### Point defects in crystals that contain tin: outward shift of the neighbours and maximum shift of a host atom

The table lists the outward shift of the neighbours and maximum shift of a host atom of 8 point defects in crystals that contain tin. All values were calculated with PBE in CP2K 2026.2.

| crystal | crystal structure | defect | mean outward shift of neighbours (Å) | max. shift of a host atom (Å) |
|---|---|---|---|---|
| Ge5Sn3 | P3m1 | Sn vacancy (site 3 of 3), cell of 31 atoms | -0.511 | 0.5 |
| Si4Ge7Sn | P3m1 | Si vacancy (site 3 of 4), cell of 47 atoms | -0.500 | 2.0 |
| Si2GeSn | Pmm2 | Ge-on-Sn antisite, −2.4% biaxial strain in the (001) plane, cell of 32 atoms | -0.134 | 0.1 |
| SnC | P6_3mc | C vacancy (site 1 of 2), cell of 31 atoms | -0.056 | 0.1 |
| Sn4PbTe5 | I4/mmm | Sn vacancy (site 2 of 2), cell of 29 atoms | -0.018 | 0.2 |
| PtSn2 | fluorite | Sn vacancy, cell of 23 atoms | 0.092 | 0.2 |
| SiSn | Imm2 | Sn-on-Si antisite, cell of 32 atoms | 0.173 | 0.3 |
| HfSiSn2O8 | Cmm2 | O vacancy (site 4 of 4), cell of 23 atoms | 0.324 | 0.6 |

The outward shift of the neighbours of the O vacancy in HfSiSn2O8 is the largest in this set, at 0.324 Å. At the other end, the Sn vacancy in Ge5Sn3 has an outward shift of the neighbours of -0.511 Å. No clear trend links the outward shift of the neighbours to the maximum shift of a host atom here. Splitting the table helps here. The 3 crystals that contain germanium average -0.382 Å in outward shift of the neighbours, and the rest average 0.103 Å.